## Calculated density of states near the Fermi level and defect formation energy of ruthenium vacancies

Using Quantum ESPRESSO with PBE, the density of states near the Fermi level and defect formation energy were computed for 13 ruthenium vacancies. The table below summarises the results.

```
crystal     crystal structure                                                                  defect  DOS within 0.4 eV of the Fermi level (states/eV per atom)  defect formation energy (eV)
TaRuN                  P4/nmm                                            Ru vacancy, cell of 23 atoms                                                       0.58                           0.5
ZrRu                CsCl type                                            Ru vacancy, cell of 31 atoms                                                       0.42                           0.6
LaAlRu                   Imma  Ru vacancy, +2.25% biaxial strain in the (001) plane, cell of 23 atoms                                                       0.68                           0.9
BaRu2As2               I4/mmm                                            Ru vacancy, cell of 24 atoms                                                       0.48                           1.0
RuWN2                    P3m1                                            Ru vacancy, cell of 35 atoms                                                       0.55                           1.2
NbRu3              Cu3Au type                                            Ru vacancy, cell of 31 atoms                                                       1.12                           2.1
SrRuO3                   Cmcm                                            Ru vacancy, cell of 29 atoms                                                       0.73                           2.2
TaNb2Ru9               P4/mmm                              Ru vacancy (site 3 of 4), cell of 23 atoms                                                       1.16                           2.4
NbRu3O8                  Cmmm                              Ru vacancy (site 1 of 2), cell of 23 atoms                                                       0.56                           2.4
Al8CoCuRu2             P4/mmm                    Ru vacancy (next to 8 Al and 2 Co), cell of 23 atoms                                                       0.41                           2.5
Ru                        fcc                                            Ru vacancy, cell of 26 atoms                                                       1.12                           2.5
Ru6WMo                  P-6m2                              Ru vacancy (site 1 of 2), cell of 23 atoms                                                       1.02                           2.8
TiRuO4                P-42_1m                                            Ru vacancy, cell of 23 atoms                                                       0.52                           3.9
```

The values did not reveal any clear connection between the defect formation energy and the density of states near the Fermi level. For the 3 crystals in the table that contain niobium, the density of states near the Fermi level averaged 0.95 states/eV per atom. The remaining crystals averaged 0.65 states/eV per atom.

Only neutral defects were considered, and the reference for exchanged atoms was the pure elements.